Calculated formation energy and volume per atom of crystals that contain niobium

Listed are 9 crystals that contain niobium together with their formation energy and volume per atom. The values were calculated in UPET with PET-OMAD-S. While the other quantities are calculated, the mean atomic mass is fixed by the chemical formula.

| crystal | formation energy (eV/atom) | volume per atom (Å³) | mean atomic mass (u) |
|---|---|---|---|
| NbSi7Ge4C4 (P3m1) | 0.194 | 14.608 | 39.3 |
| Nb2MoN3 (P-6m2) | -1.076 | 10.395 | 54.0 |
| Nb4V2C3 (C2/m) | -0.495 | 12.806 | 56.6 |
| HfTi2NbSi4 (Pmmm) | -0.532 | 15.301 | 59.9 |
| Ta2Nb2VN5 (Imm2) | -1.163 | 10.157 | 66.9 |
| Ta2Nb2AsN3 (C2) | -0.776 | 12.507 | 83.1 |
| NbW3CN3 (Cm) | -0.171 | 12.201 | 87.3 |
| NbPd2 (I4/mmm) | -0.409 | 15.560 | 101.9 |
| TaNbMo2 (P2/m) | -0.075 | 16.341 | 116.4 |

With 16.341 Å³, TaNbMo2 shows the largest volume per atom of the set, while Ta2Nb2VN5, with 10.157 Å³, shows the smallest. The volume per atom and the formation energy tend to increase together: where the volume per atom is larger, the formation energy is mostly higher too. An exception is HfTi2NbSi4 compared with NbW3CN3: its volume per atom is larger, 15.301 Å³ against 12.201 Å³, yet its formation energy, -0.532 eV/atom, is lower than the -0.171 eV/atom of NbW3CN3. A mean volume per atom of 11.315 Å³ is found for the 4 entries that contain nitrogen, compared with 14.923 Å³ for the rest of the table.